Crystals that contain germanium: elastic constant C33 and density

We ran Tersoff calculations in LAMMPS for 17 crystals that contain germanium. The table shows the resulting elastic constant C33 and density.

| crystal | structure | C33 (GPa) | density (g/cm³) |
|---|---|---|---|
| SiGe9 | I-4m2 | 139 | 5.1 |
| Si9Ge | I-4 | 142 | 2.7 |
| SiGe9 | R3m | 167 | 5.1 |
| Si3Ge7 | R3m | 173 | 4.5 |
| Si5Ge9 | R3m | 174 | 4.4 |
| SiGe | P-6m2 | 176 | 3.9 |
| SiGe | P-3m1 | 176 | 3.9 |
| SiGe | P6_3mc | 176 | 3.9 |
| SiGe | R3 | 178 | 3.9 |
| Si7Ge5 | P3m1 | 179 | 3.7 |
| SiGe | P3m1 | 179 | 3.9 |
| SiGe | wurtzite | 179 | 3.9 |
| Si9Ge5 | R3m | 180 | 3.5 |
| Si7Ge3 | R3m | 181 | 3.3 |
| Si11Ge3 | R3m | 183 | 3.0 |
| Si9Ge | R3m | 187 | 2.7 |
| Si13Ge | R3m | 188 | 2.6 |

Si13Ge has the highest elastic constant C33 in the table, with 188 GPa. SiGe9 (I-4m2) has the lowest elastic constant C33, with 139 GPa. Crystals with a higher elastic constant C33 tend to have a lower density. The trend is not strict. For SiGe (P3m1) the elastic constant C33 is 179 GPa, for Si9Ge (I-4) it is 142 GPa. So SiGe (P3m1) has the higher elastic constant C33. But the density of SiGe (P3m1) (3.9 g/cm³) is higher than that of Si9Ge (I-4) (2.7 g/cm³).